The table that follows gathers 16 crystals of three elements together with their volume per atom, density, minimum optical phonon frequency and maximum zone-centre phonon frequency without LO shift. The values are not measured but calculated, with PET-OMAD-S as implemented in UPET.

\begin{tabular}{lrrrr}
\hline
crystal & volume per atom (Å³) & density (g/cm³) & min. optical phonon at Γ (cm⁻¹) & max. phonon at Γ, no LO shift (cm⁻¹) \\
\hline
ZrMoN2 (R-3m) & 10.711 & 8.340 & 161.8 & 559 \\
YTaC2 (R-3m) & 12.818 & 9.517 & 145.5 & 666 \\
Zr2HfN3 (P-3m1) & 11.644 & 9.577 & 122.8 & 551 \\
HfTaC2 (P4/nmm) & 11.521 & 13.818 & 102.0 & 656 \\
YTaO4 (I4\_1/a) & 12.100 & 7.636 & 72.0 & 792 \\
Ta5NbRu6 (C2/m) & 15.489 & 14.331 & 59.6 & 208 \\
ZrIrSi3 (I4mm) & 15.805 & 7.726 & 59.0 & 480 \\
GaIn5P6 (P31m) & 24.459 & 4.694 & 53.3 & 342 \\
NbPtSi2 (Pmmm) & 14.282 & 10.004 & 47.4 & 349 \\
In4SbAs3 (I-42m) & 29.743 & 5.623 & 47.2 & 215 \\
CsRbH2 (P4/mmm) & 28.545 & 3.205 & 36.6 & 641 \\
SrAlGe (P-6m2) & 24.657 & 4.203 & 35.5 & 356 \\
LiLa2Rh2 (P4/mbm) & 22.234 & 7.327 & 25.1 & 294 \\
TiWO4 (Pmmm) & 10.774 & 7.596 & -76.5 & 741 \\
VGaS4 (Cmmm) & 18.393 & 3.745 & -85.1 & 393 \\
RuWN2 (R-3m) & 9.701 & 13.390 & -268.1 & 488 \\
\hline
\end{tabular}

There is a tendency, though not a strict one, for the density to decrease as the volume per atom increases. Consider Ta5NbRu6 and ZrMoN2. The volume per atom is 15.489 Å³ for Ta5NbRu6 and 10.711 Å³ for ZrMoN2, so Ta5NbRu6 has the larger volume per atom. Its density, however, is higher: 14.331 g/cm³, as against 8.340 g/cm³.

The higher density of Ta5NbRu6 compared with ZrMoN2 comes entirely from the mass of its atoms. Its mean atomic mass is 134 u, whereas that of ZrMoN2 is 54 u, and this outweighs the larger volume per atom of Ta5NbRu6. I have separated the 4 crystals that contain tantalum from the rest. Their mean density is 11.325 g/cm³, against 7.119 g/cm³ for the others. The phonon frequencies in the table include negative values where the computed frequency is imaginary. I read each of these as a sign that the structure is not stable in this form.